For 12 crystals of three elements, the density, minimum optical phonon frequency and volume per atom were calculated with HISS using the unnamed plane-wave code, and the results are collected in the table.

```
crystal   structure  density (g/cm³)  min. optical phonon at Γ (cm⁻¹)  volume per atom (Å³)
Mg2Sc6O       Fm-3m              2.9                             50.4                  21.0
CsPbBr3        Pnma              5.0                             17.8                  38.5
Be4CdTe5      I-4m2              5.3                             44.4                  24.5
Y3Zn2Ag      P4/mmm              6.0                             77.2                  23.5
Ti3AsO2       P-3m1              6.0                            119.1                  11.6
Y3Zn2Pd      P4/mmm              6.2                             72.5                  22.6
CoNiO2         R-3m              6.6                            207.3                   9.4
GaAgO2         R-3m              7.3                             82.7                  11.8
V6SnSb         Pm-3              7.8                            102.5                  14.5
V6SnPb         Pm-3              8.8                             80.7                  14.9
Pd4SiGe      P4/mmm              9.3                             92.3                  15.7
Pt4SiGe      P4/mmm             15.5                             74.0                  15.7
```

The minimum optical phonon frequency ranged from 17.8 cm⁻¹ for CsPbBr3 to 207.3 cm⁻¹ for CoNiO2, so these two crystals had the lowest and the highest minimum optical phonon frequency in the set. On the whole, the minimum optical phonon frequency was lower where the volume per atom was larger, although the tendency was not strict. The tendency did not hold for Y3Zn2Ag and Mg2Sc6O. Although the volume per atom of Y3Zn2Ag was larger (23.5 Å³, compared with 21.0 Å³), its minimum optical phonon frequency came out higher (77.2 cm⁻¹, compared with 50.4 cm⁻¹).